Mean nearest-neighbour distance and formation energy for a set of crystals that contain copper

The mean nearest-neighbour distance and formation energy of 13 crystals that contain copper were calculated with VASP 6.6.1 at the r2SCAN level and are collected in the table. The mean atomic mass follows from the formula alone and needs no calculation. Bear in mind that some of these crystals exist only on paper, and calculations of this kind do not tell us which can be made.

```
crystal             mean atomic mass (u)  mean nearest-neighbour distance (Å)  formation energy (eV/atom)
CuSn3 (Cu3Au type)                   105                                 3.21                      0.3787
In4CoCu7 (P-3m1)                      80                                 2.62                      0.0919
AlCu2Ag (R3m)                         65                                 2.54                     −0.0660
Cu2S (P4_32_12)                       53                                 2.27                     −0.2132
CuRh2Se4 (spinel)                     84                                 2.42                     −0.4841
CaCu2GeSe4 (I-42m)                    69                                 2.46                     −0.7292
CuBiO2 (P2_1/m)                       76                                 1.91                     −0.9968
MgCu3O4 (P3m1)                        35                                 1.94                     −1.1185
MgCu3O4 (Pm-3m)                       35                                 2.10                     −1.2370
Na4CuO3 (Cc)                          25                                 2.08                     −1.2750
Mg2ScCuS4 (I-42m)                     36                                 2.38                     −1.4840
RbKInCuCl6 (F-43m)                    52                                 2.71                     −1.5764
K3NaCuCl6 (R-3m)                      38                                 2.66                     −1.7303
```

Crystals with a higher formation energy tend to have a higher mean atomic mass as well. Compare MgCu3O4 (P3m1) and RbKInCuCl6: −1.1185 eV/atom against −1.5764 eV/atom for the formation energy, but 35 u against 52 u for the mean atomic mass, so the mean atomic mass of MgCu3O4 (P3m1) is lower despite its higher formation energy.

CuSn3 has the highest formation energy in the table (0.3787 eV/atom), and K3NaCuCl6 the lowest formation energy (−1.7303 eV/atom). Splitting the table, the 3 crystals that contain magnesium give a mean formation energy of −1.2798 eV/atom, the remainder −0.6600 eV/atom.